### A computational survey of volume per atom and density in crystals that contain iron

For 10 crystals that contain iron, the volume per atom and density were determined by calculation. The method was MACE-MPA-0 and the code was MACE. The column for mean atomic mass is taken from the formula and is not a result of the calculations.

| crystal | volume per atom (Å³) | density (g/cm³) | mean atomic mass (u) |
|---|---|---|---|
| GaFeO3 (R3c) | 10.38 | 5.55 | 34.7 |
| Fe3Si (Cu3Au type) | 11.25 | 7.22 | 48.9 |
| LiFeF4 (I4_1/amd) | 11.56 | 3.32 | 23.1 |
| MnFe3CoNi3 (Pmm2) | 11.57 | 8.21 | 57.2 |
| Fe3Ni (Cu3Au type) | 11.58 | 8.11 | 56.6 |
| FeNiSi2 (Pmn2_1) | 11.80 | 6.01 | 42.7 |
| FeSbO3 (R3c) | 13.85 | 5.41 | 45.1 |
| MnFe3Pd2Pt2 (Pmmm) | 14.12 | 12.14 | 103.2 |
| TiFeSb (half-Heusler) | 17.42 | 7.16 | 75.2 |
| FeCu2Se3 (P-6m2) | 20.52 | 5.66 | 70.0 |

The volume per atom is largest for FeCu2Se3, at 20.52 Å³, and smallest for GaFeO3, at 10.38 Å³. On the whole, the data show a positive tendency, with a higher mean atomic mass mostly found alongside a larger volume per atom. Comparing FeSbO3 with MnFe3CoNi3 illustrates a departure from the trend. With a volume per atom of 13.85 Å³ against 11.57 Å³, FeSbO3 might be expected to follow the pattern, yet its mean atomic mass of 45.1 u is lower than the 57.2 u found for MnFe3CoNi3. The volume per atom of LiFeF4 (11.56 Å³) is very close to that of MnFe3CoNi3 (11.57 Å³), whereas their mean atomic masses are distinctly different, at 23.1 u and 57.2 u respectively.